Table of distance to the site's neighbours, substitution energy and change in volume per atom for point defects in crystals that contain zinc

The distance to the site's neighbours, substitution energy and change in volume per atom in this table were calculated for 12 point defects in crystals that contain zinc with PET-OMAD-S+D3(BJ). The calculations were run in UPET.

| crystal | crystal structure | defect | mean distance to neighbours (Å) | substitution energy (eV) | change in volume (%) |
|---|---|---|---|---|---|
| MgZnO2 | R3m | Y-doped, cell of 32 atoms | 2.12 | -0.65 | 3.26 |
| ZnCu2GeS4 | I-42m | In-doped, cell of 40 atoms | 2.43 | -0.20 | 1.24 |
| ZnCd2HgSe3S | Pm | Sb-doped, cell of 32 atoms | 2.65 | 1.63 | 0.91 |
| ZnCdSeS | R3m | Cl-doped, cell of 28 atoms | 2.62 | 0.27 | 0.86 |
| ZnCd3Se4 | P-43m | Ag-doped, cell of 32 atoms | 2.56 | 1.70 | 0.79 |
| ZnSnP2 | I-42d | Ag-doped, cell of 32 atoms | 2.39 | 1.33 | 0.57 |
| Mg5ZnO6 | C2/m | Al-doped, cell of 24 atoms | 1.98 | 1.80 | 0.24 |
| ZnTe | wurtzite | Sn-doped, cell of 36 atoms | 2.56 | 2.49 | 0.11 |
| MgZn5Te3S3 | P3m1 | P-doped, cell of 36 atoms | 2.31 | 1.76 | 0.10 |
| Zn3Hg2S5 | R3m | P-doped, cell of 30 atoms | 2.29 | 2.35 | 0.09 |
| Zn3Cd2Se4S | R3m | Ga-doped, cell of 40 atoms | 2.34 | 0.23 | -0.88 |
| MgZnCdTe3 | P6_3mc | Se-doped, cell of 36 atoms | 2.56 | -0.74 | -1.22 |

Of all entries, Se-doped MgZnCdTe3 has the lowest substitution energy at -0.74 eV, and Sn-doped ZnTe the highest at 2.49 eV. In this table, the substitution energy and the change in volume per atom show no clear relation to each other. The defects are neutral, and their energies are given for atoms exchanged with the pure elements.